### Calculated densities of states near the Fermi level for crystals of the Cu3Au type

This entry collects densities of states near the Fermi level of 14 crystals of the Cu3Au type. We calculated everything with LDA (VWN), using FLEUR. The crystal structures were relaxed beforehand with PBEsol. For the mean atomic mass, the formula is all we need, so it isn't a result of the calculations.

```
crystal	DOS within 0.2 eV of the Fermi level (states/eV per atom)	mean atomic mass (u)
NaHg3	0.314	156
LiAl3	0.324	22
ScGa3	0.432	64
ScIn3	0.490	97
GdSn3	0.696	128
Zr3Al	0.724	75
Ir3Mo	0.784	168
LiPd3	0.899	82
ZnPt3	0.901	163
Zr3Cd	0.914	97
Zr3Si	1.045	75
ScZr3	1.467	80
TiAg3	1.469	93
Ni3Pt	1.726	93
```

The density of states near the Fermi level runs from 0.314 states/eV per atom for NaHg3 up to 1.726 states/eV per atom for Ni3Pt. Knowing the density of states near the Fermi level here doesn't tell you much about the mean atomic mass. A close match in density of states near the Fermi level doesn't mean a close mean atomic mass. Compare ZnPt3 (0.901 states/eV per atom, 163 u) with Zr3Cd (0.914 states/eV per atom, 97 u).